### Crystals that contain gallium with their calculated formation energy and density

This table gives calculated formation energy and density for 10 crystals that contain gallium. The method is LDA, and the calculations were done in CP2K. Such calculations leave open whether every one of these crystals can be made. Some of them exist only on paper.

```
crystal        structure  formation energy (eV/atom)  density (g/cm³)
GaSi11                Cm                      0.2475             3.50
ScGa2B3As6          P3m1                      0.0440             5.70
Ga4In2Sb3AsP2         P1                     -0.2103             5.44
GaInTe2           P4/mmm                     -0.2634             6.85
Al3GaSb2As2         P3m1                     -0.2733             4.48
GaInTe2            P-6m2                     -0.3115             5.73
Ga2PN               P3m1                     -0.3377             5.02
AlGa2N3               Cm                     -1.1273             5.31
GaInO3               R32                     -1.9277             7.01
Al2GaF9            P-3m1                     -3.4234             3.42
```

At one end of the density column stands GaInO3 with 7.01 g/cm³. At the other end stands Al2GaF9 with 3.42 g/cm³. The formation energy does not follow the density in any consistent way here.